**Density of states near the Fermi level and distance to the site's neighbours for a set of point defects in crystals that contain sulfur**

The density of states near the Fermi level and distance to the site's neighbours given below were computed for 8 point defects in crystals that contain sulfur at the PBEsol level, with VASP used for all runs.

```
crystal    crystal structure                      defect  DOS within 0.4 eV of the Fermi level (states/eV per atom)  mean distance to neighbours (Å)
HfSnSe2S2                  –               25% Sb, sheet                                                      0.147                           2.6566
Ta2PdS6                    –              16.7% W, sheet                                                      0.167                           2.4452
TiSnSe2S2                  –             16.7% Bi, sheet                                                      0.237                           2.7820
TiWCS                  P-6m2  Br-doped, cell of 32 atoms                                                      0.443                           2.7542
YS                 rock salt                    6.25% Se                                                      0.453                           2.8214
Co3Sn2S2                R-3m  Bi-doped, cell of 28 atoms                                                      0.572                           2.7525
NbWTe2S2                   –             16.7% Ta, sheet                                                      0.669                           2.6043
NiS                NiAs type                    16.7% Cr                                                      0.734                           2.4274
```

The lowest density of states near the Fermi level is obtained for HfSnSe2S2 with 25% Sb (0.147 states/eV per atom) and the highest density of states near the Fermi level for NiS with 16.7% Cr (0.734 states/eV per atom). No consistent tendency linking distance to the site's neighbours to density of states near the Fermi level can be made out from these data.